### Computed ionisation energy, electron affinity and band gap for films with (100) faces

Calculations with r2SCAN+SOC in the unnamed code give the ionisation energy, electron affinity and band gap of 7 films with (100) faces, collected in the table. Before the calculations, each crystal structure was relaxed with r2SCAN.

| crystal | crystal structure | film | ionisation energy (eV) | electron affinity (eV) | band gap (eV) |
|---|---|---|---|---|---|
| Ag2S(100) | P4_32_12 | 8.9 Å | 5.671 | 4.5 | 1.2 |
| Cu2GeS3(100) | Imm2 | 7.5 Å | 5.293 | 5.0 | 0.3 |
| CuAsS(100) | Pnma | 11.3 Å | 4.432 | 4.1 | 0.3 |
| LaHS(100) | P4/nmm | 8.1 Å | 4.341 | 2.7 | 1.7 |
| Y4ScAs5(100) | I4/m | 9.0 Å | 4.129 | 3.9 | 0.2 |
| BaZn2P2(100) | I4/mmm | 4.0 Å | 3.583 | 2.0 | 1.6 |
| LaBC(100) | I4mm | 8.0 Å | 1.921 | 1.3 | 0.6 |

Among these crystals, the ionisation energy of Ag2S(100) is highest, at 5.671 eV. That of LaBC(100) is lowest, at 1.921 eV. Crystals with a higher ionisation energy tend to have a larger electron affinity as well. Ag2S(100) departs from this trend: its ionisation energy of 5.671 eV exceeds the 5.293 eV of Cu2GeS3(100), yet its electron affinity of 4.5 eV is smaller than the 5.0 eV of Cu2GeS3(100).